The maximum atomic spin moment and maximum gap near the Fermi level of 12 point defects in crystals that contain oxygen were computed with LAK. VASP was used for all runs, and the table shows the results. Relaxation of the structures was done earlier, with r2SCAN.

| crystal | crystal structure | defect | max. spin moment of an atom (μB) | max. gap near the Fermi level (eV) |
|---|---|---|---|---|
| TiVO3 | R3c | Mn-doped, cell of 40 atoms | 4.388 | 0.5 |
| LiTaO3 | R3c | Fe-doped, cell of 40 atoms | 3.436 | 1.7 |
| MgMnO3 | R-3 | Sn-doped, cell of 40 atoms | 3.415 | 1.9 |
| CrGaO3 | R3c | 12.5% Ge | 3.072 | 2.6 |
| ZrHf3O8 | I-42m | V-doped, cell of 24 atoms | 0.966 | 1.7 |
| Y2O3 | P-3m1 | 16.7% N | 0.567 | 2.6 |
| SrWO4 | I4_1/a | 6.25% N | 0.549 | 2.8 |
| Sc2AlGaO6 | R3 | Al vacancy, cell of 39 atoms | 0.521 | 4.1 |
| MgO | rock salt | Ag-doped, cell of 32 atoms | 0.441 | 3.8 |
| CO2 | P4_12_12 | 25% Sb | 0.246 | 2.7 |
| MgCO3 | R-3c | Mg vacancy, cell of 39 atoms | 0.163 | 5.7 |
| AlGa2InO6 | R3 | Cd-doped, cell of 40 atoms | 0.131 | 3.0 |

The maximum atomic spin moment is largest for Mn-doped TiVO3 (4.388 μB) and smallest for Cd-doped AlGa2InO6 (0.131 μB). As a tendency, the maximum gap near the Fermi level is smaller in crystals whose maximum atomic spin moment is larger. The Al vacancy in Sc2AlGaO6 and CO2 with 25% Sb go against this. The Al vacancy in Sc2AlGaO6 has a larger maximum atomic spin moment (0.521 μB against 0.246 μB), yet its maximum gap near the Fermi level is larger (4.1 eV against 2.7 eV).